The density and volume per atom of 19 crystals of space group R-3m were computed with the chgnet package, using CHGNet 0.3.0, and are shown in the following table. One column, the mean atomic mass, comes from the formula rather than from the calculations.

\begin{tabular}{lrrr}
\hline
crystal & mean atomic mass (u) & density (g/cm³) & volume per atom (Å³) \\
\hline
Cu & 64 & 8.93 & 11.821 \\
Sn2SeS & 87 & 5.48 & 26.393 \\
Zr3HfS8 & 59 & 4.80 & 20.443 \\
CaNi4O8 & 31 & 4.20 & 12.250 \\
K4HgP2 & 60 & 2.77 & 35.821 \\
CuAg7O4 & 74 & 6.81 & 17.936 \\
LaTaO4 & 64 & 8.38 & 12.674 \\
TiTaO4 & 49 & 8.09 & 10.018 \\
HfNbO4 & 56 & 8.58 & 10.813 \\
AlCuO2 & 31 & 5.37 & 9.468 \\
Ga3NO3 & 39 & 6.04 & 10.644 \\
Ta4MoC5 & 88 & 13.15 & 11.109 \\
Zr3HfO8 & 48 & 7.13 & 11.261 \\
NaBiS2 & 74 & 5.07 & 24.267 \\
HfTiO4 & 48 & 7.88 & 10.197 \\
Ba2BrN & 92 & 5.04 & 30.339 \\
Co3CuPd4O8 & 50 & 7.53 & 10.941 \\
CoPdO2 & 49 & 7.61 & 10.765 \\
Mn3Co2O5 & 36 & 5.62 & 10.719 \\
\hline
\end{tabular}

Of the crystals in the table, K4HgP2 has the largest volume per atom (35.821 Å³) and AlCuO2 the smallest (9.468 Å³). As a rule, the mean atomic mass is higher where the volume per atom is larger, though the rule is not strict. Compare Zr3HfS8 with Ta4MoC5. The volume per atom of Zr3HfS8 is larger (20.443 Å³ against 11.109 Å³), while its mean atomic mass is lower (59 u against 88 u), contrary to the tendency.